### Elastic constant C13, density and elastic constant C12 across a set of crystals of three elements

The 8 crystals of three elements in the following table are characterised by their elastic constant C13, density and elastic constant C12, each value being the result of a calculation with rigid-ion Morse in LAMMPS.

\begin{tabular}{lrrrr}
\hline
crystal & structure & C13 (GPa) & density (g/cm³) & C12 (GPa) \\
\hline
Ba2SrO3 & P-3m1 & 49 & 5.838 & 35 \\
BaSr2O3 & P-3m1 & 53 & 5.486 & 39 \\
Mg2GeO4 & I-42d & 110 & 3.557 & 81 \\
SrZn3O4 & R-3m & 87 & 6.754 & 105 \\
ZrCoO3 & R-3 & 83 & 5.484 & 116 \\
LiAlO2 & P4\_12\_12 & 125 & 2.731 & 117 \\
CaZn5O6 & P31m & 112 & 5.116 & 125 \\
ZnSiO3 & R32 & 110 & 5.247 & 188 \\
\hline
\end{tabular}

The density broadly moves against the elastic constant C13, so that crystals whose elastic constant C13 is higher tend to have a density that is lower. Compare SrZn3O4 and BaSr2O3. Although the elastic constant C13 of SrZn3O4 is higher (87 GPa against 53 GPa), its density (6.754 g/cm³) is higher than the 5.486 g/cm³ of BaSr2O3.